## Reading a table of distance to the site's neighbours and change in volume per atom for arsenic-doped crystals

Each row of the table is one of 11 arsenic-doped crystals, and the columns give the distance to the site's neighbours and change in volume per atom. These values were obtained by calculation with PBEsol in Quantum ESPRESSO 7.5.

| crystal | crystal structure | defect | mean distance to neighbours (Å) | change in volume (%) |
|---|---|---|---|---|
| Ca3GeO | Imma | As-doped, cell of 30 atoms | 3.326 | −0.5 |
| Y2HSe2I | Pmm2 | As-doped, cell of 24 atoms | 2.945 | −1.3 |
| NiRuSi2 | P2_1 | As-doped, cell of 32 atoms | 2.663 | 0.8 |
| Nb4CoP | P4/mcc | As-doped, cell of 24 atoms | 2.640 | 1.2 |
| CoNi2Si6 | P-3m1 | As-doped, cell of 36 atoms | 2.566 | 1.2 |
| HgS | zinc blende | As-doped, cell of 32 atoms | 2.539 | 0.5 |
| Si5Ge | P2/m | As-doped, cell of 24 atoms | 2.450 | −0.3 |
| RbKSe3 | P1 | As-doped, cell of 30 atoms | 2.408 | 1.3 |
| Ga2InN3 | P6_3mc | As-doped, cell of 36 atoms | 2.403 | 3.9 |
| Si3GeC4 | P3m1 | As-doped, cell of 32 atoms | 2.239 | 4.7 |
| KBe2BO3F2 | R32 | As-doped, cell of 36 atoms | 1.977 | 9.2 |

There is a tendency here, though not a strict law. A larger change in volume per atom generally goes with a smaller distance to the site's neighbours. As-doped Nb4CoP and As-doped Si5Ge run against this tendency. As-doped Nb4CoP has the larger change in volume per atom of the two (1.2 % and −0.3 %), while its distance to the site's neighbours is larger (2.640 Å and 2.450 Å). Of all the crystals listed, As-doped Ca3GeO has the largest distance to the site's neighbours and As-doped KBe2BO3F2 the smallest distance to the site's neighbours, with 3.326 Å and 1.977 Å.